For 15 crystals of space group Cm, we calculated the effective electron mass, volume per atom, minimum direct gap and density with r2SCAN, using VASP. The results are collected in the table below.

| crystal | electron mass (mₑ) | volume per atom (Å³) | minimum direct gap (eV) | density (g/cm³) |
|---|---|---|---|---|
| Al5SbAs5P | 0.336 | 23.59 | 0.997 | 3.88 |
| CaMg2CdTe4 | 0.215 | 36.67 | 2.287 | 4.03 |
| MgZnSi2O6 | 0.386 | 9.71 | 2.467 | 4.13 |
| YSc4Al2N7 | 0.405 | 11.33 | 1.561 | 4.40 |
| YAl4Ga3N8 | 0.263 | 11.66 | 3.163 | 4.61 |
| Al4In2Sb3As3 | 0.095 | 27.73 | 0.767 | 4.63 |
| Y3Sc2BN6 | 0.481 | 13.05 | 0.957 | 4.79 |
| Al2Ga2InSb5 | 0.054 | 30.32 | 0.826 | 5.02 |
| Zn2Cd3HgS6 | 0.150 | 23.47 | 1.353 | 5.08 |
| MgZnCd3Te5 | 0.120 | 33.50 | 1.546 | 5.28 |
| Zn2SnTe2Se | 0.450 | 30.11 | 0.959 | 5.36 |
| Cd6HgTe6Se | 0.072 | 34.32 | 0.779 | 5.94 |
| AlGaIn2N4 | 0.136 | 13.22 | 1.121 | 6.01 |
| Hf2TiGeO8 | 5.508 | 12.93 | 3.488 | 6.48 |
| Lu2AlGaO6 | 0.375 | 11.74 | 3.877 | 7.67 |

The density ranges from 3.88 g/cm³ for Al5SbAs5P to 7.67 g/cm³ for Lu2AlGaO6. For these crystals, knowing the density tells you little about the minimum direct gap. If we take only the 3 crystals that contain oxygen, the mean density is 6.09 g/cm³, compared with 4.92 g/cm³ for the remaining ones. The calculations do not establish that all of these crystals can be made, and a few of them exist only on paper.